Table of lattice parameter c and volume per atom, crystals of space group Pmm2 that contain sulfur

Calculated lattice parameter c and volume per atom for 8 crystals of space group Pmm2 that contain sulfur follow. Method: optB88-vdW, program: CP2K 2026.2.

```
crystal,c (Å),volume per atom (Å³)
V2WMoS8,5.536,17.8
ReMo3S8,5.542,18.2
TiWMo2S8,5.611,18.4
TaW2MoS8,5.611,18.7
NbW3S8,5.615,18.8
TiTa2MoS8,5.741,19.2
Ta3VS10,7.556,22.0
TaVS5,8.541,24.5
```

As a rule, the volume per atom is larger in crystals whose lattice parameter c is larger. TaVS5 has the largest volume per atom, 24.5 Å³. V2WMoS8 has the smallest, 17.8 Å³. The 5 crystals that contain molybdenum have a mean volume per atom of 18.5 Å³. The others average 21.8 Å³.